## Calculated density of states near the Fermi level and formation energy for crystals that contain gallium

The table lists density of states near the Fermi level and formation energy for 8 crystals that contain gallium, calculated at the rev-vdW-DF2 level with Quantum ESPRESSO. Mean atomic masses are taken from the formulas, not from the calculations.

```
crystal	structure	DOS within 0.2 eV of the Fermi level (states/eV per atom)	formation energy (eV/atom)	mean atomic mass (u)
GaAgTe2	R3m	0.6	0.01	108.2
GaInSbBr	P3m1	0.3	-0.22	96.6
GaHgSeS	R3m	0.6	-0.18	95.3
GaCuTeSe	I4mm	0.5	-0.12	85.0
LiGaTe2	R3m	0.4	-0.25	83.0
GaBSbN	P3m1	0.3	0.01	54.1
Ga2Ge2S5	P-3m1	0.1	-0.50	49.4
GaB4As5	R3m	0.1	0.07	48.8
```

GaB4As5 has the highest formation energy in the table (0.07 eV/atom), and Ga2Ge2S5 has the lowest formation energy (-0.50 eV/atom). The table gives no sign of a systematic relation between formation energy and density of states near the Fermi level.